**Computed shear modulus, formation energy and bulk modulus across crystals that contain scandium**

The table below lists the shear modulus, formation energy and bulk modulus of 12 crystals that contain scandium, all calculated with SevenNet-0 in SevenNet 0.13.0.

<table>
<tr><th>crystal</th><th>structure</th><th>shear modulus (GPa)</th><th>formation energy (eV/atom)</th><th>bulk modulus (GPa)</th></tr>
<tr><td>Cs2ScInF6</td><td>Fm-3m</td><td>11.6</td><td>-3.0614</td><td>36</td></tr>
<tr><td>ScNi2Ge2</td><td>I4/mmm</td><td>21.9</td><td>-0.6156</td><td>128</td></tr>
<tr><td>NaSc2AuO4</td><td>C2/m</td><td>29.8</td><td>-2.5511</td><td>116</td></tr>
<tr><td>ScVGe4</td><td>F222</td><td>33.6</td><td>-0.3407</td><td>105</td></tr>
<tr><td>ScAlAg2O4</td><td>P-3m1</td><td>39.5</td><td>-2.0979</td><td>129</td></tr>
<tr><td>ScGa2InO6</td><td>Cm</td><td>53.7</td><td>-2.2498</td><td>132</td></tr>
<tr><td>La2ScInO6</td><td>P2_1/c</td><td>59.5</td><td>-3.0654</td><td>141</td></tr>
<tr><td>Y2ScAlO6</td><td>P-6m2</td><td>66.0</td><td>-3.4154</td><td>159</td></tr>
<tr><td>ScHfB4</td><td>Immm</td><td>91.0</td><td>-0.9545</td><td>193</td></tr>
<tr><td>Sc6InN7</td><td>C2/m</td><td>99.7</td><td>-1.6556</td><td>189</td></tr>
<tr><td>ScAl2InN4</td><td>P2/m</td><td>107.3</td><td>-0.9500</td><td>207</td></tr>
<tr><td>Sc2AlGaN4</td><td>P2/m</td><td>122.6</td><td>-1.2645</td><td>229</td></tr>
</table>

Of all the crystals here, ScVGe4 has the highest formation energy (-0.3407 eV/atom), while Y2ScAlO6 has the lowest (-3.4154 eV/atom). The bulk modulus and the formation energy do not appear to be related in any clear way for these crystals. Compare ScNi2Ge2 and ScAlAg2O4: their bulk modulus is almost the same (128 GPa and 129 GPa), but their formation energy clearly differs, -0.6156 eV/atom against -2.0979 eV/atom. For the 5 crystals in the table that contain oxygen, the formation energy averages -2.6759 eV/atom. The other crystals have a mean formation energy of -1.2632 eV/atom.